**Ionisation energy and band gap in films that contain oxygen, calculated values**

PBEsol calculations in GPAW 26.7.0 supply the ionisation energy and band gap for the 14 films that contain oxygen of this table. The crystal structures were relaxed with r2SCAN beforehand.

```
crystal        crystal structure    film  ionisation energy (eV)  band gap (eV)
BaGeO3(001)           P2_12_12_1   6.4 Å                    5.16            3.5
PbHBrO(100)                 Pnma   3.6 Å                    5.66            2.6
ZnCdO2(11-20)               P3m1  10.1 Å                    5.70            0.6
MgZnO2(11-20)               P3m1   8.2 Å                    5.72            2.1
ZnO(10-10)              wurtzite   8.5 Å                    5.83            1.0
CdTiO3(10-11)                R-3  17.4 Å                    6.17            2.6
Ga2O3(0001)                 R-3c   4.5 Å                    6.19            2.3
TaNO(001)                   C2/m  19.2 Å                    6.19            1.6
NaReO4(101)               I4_1/a   9.8 Å                    7.10            3.7
TiSiO4(010)                 Cmmm  12.6 Å                    7.61            1.0
CdSeO4(100)               Pmn2_1   9.9 Å                    7.75            2.1
HfSnO4(110)               I4_1md   4.8 Å                    7.83            2.3
TiO2(010)                   Pbca   4.6 Å                    8.09            3.2
SiO2(0001)                P3_221   7.3 Å                    8.20            3.9
```

SiO2(0001) has the largest band gap in the table (3.9 eV). The smallest belongs to ZnCdO2(11-20) (0.6 eV). The band gap does not follow the ionisation energy in any clear way here.

The 3 crystals that contain zinc have a mean band gap of 1.2 eV. The others average 2.6 eV. With almost equal ionisation energy, 5.70 eV for ZnCdO2(11-20) and 5.72 eV for MgZnO2(11-20), the two differ clearly in band gap: 0.6 eV against 2.1 eV.